## Calculated mean nearest-neighbour distance, formation energy and density of crystals of space group P3m1 that contain silver

We calculated the mean nearest-neighbour distance, formation energy and density of 10 crystals of space group P3m1 that contain silver with PET-MAD-S 1.6, using UPET 0.3.1, and collected the results in the table.

| crystal | mean nearest-neighbour distance (Å) | formation energy (eV/atom) | density (g/cm³) |
|---|---|---|---|
| AgAuPd2Sn | 2.69 | −0.1732 | 11.121 |
| InAgAuSn | 2.81 | −0.0857 | 9.772 |
| InAg | 2.90 | 0.0513 | 8.726 |
| LaZnAgAs2 | 2.69 | −0.8081 | 6.750 |
| Y2MgAg2Sn | 2.89 | −0.4182 | 6.232 |
| TiAl2Ag | 2.75 | −0.0420 | 5.270 |
| Ag2ICl | 2.66 | −0.4969 | 5.055 |
| AlAgS2 | 2.41 | −0.8612 | 4.491 |
| CuAgB2H8 | 1.33 | 0.1792 | 2.963 |
| LiAgB2H8 | 1.34 | −0.0627 | 2.006 |

As a rule, the higher the density, the larger the mean nearest-neighbour distance, though not without exceptions. Y2MgAg2Sn and AgAuPd2Sn break the rule: AgAuPd2Sn has a higher density (11.121 g/cm³ against 6.232 g/cm³) and still a smaller mean nearest-neighbour distance (2.69 Å against 2.89 Å).

Calculations like these do not tell us whether all of these crystals can be made. Some of them exist only on paper.